**Computed formation energy, mean nearest-neighbour distance and density of states near the Fermi level, crystals of two elements**

The table below lists the formation energy, mean nearest-neighbour distance and density of states near the Fermi level of 11 crystals of two elements, which I calculated with PBE in GPAW.

| crystal | structure | formation energy (eV/atom) | mean nearest-neighbour distance (Å) | DOS within 0.2 eV of the Fermi level (states/eV per atom) |
|---|---|---|---|---|
| Ta3B2 | P4/mbm | -0.6737 | 2.25 | 0.3 |
| NaAg2 | cubic Laves | -0.1030 | 3.00 | 0.3 |
| TaSi2 | P6_422 | -0.4746 | 2.59 | 0.3 |
| NiCu5 | C2/m | 0.0081 | 2.54 | 0.4 |
| AlGa | CsCl type | 0.0812 | 2.86 | 0.4 |
| NbW7 | Im-3m | -0.0402 | 2.77 | 0.4 |
| BeCu2 | cubic Laves | 0.3603 | 2.49 | 0.5 |
| Au5Pt3 | P4mm | 0.0344 | 2.85 | 0.7 |
| Ta2Ni | I4/mcm | -0.2470 | 2.57 | 1.0 |
| Ta5Nb | Pmmm | 0.1681 | 2.76 | 1.2 |
| TaAs | zinc blende | 0.5182 | 2.51 | 1.2 |

The density of states near the Fermi level and the mean nearest-neighbour distance do not appear to be related in any clear way here. I get the largest mean nearest-neighbour distance for NaAg2, at 3.00 Å, and the smallest mean nearest-neighbour distance for Ta3B2, at 2.25 Å.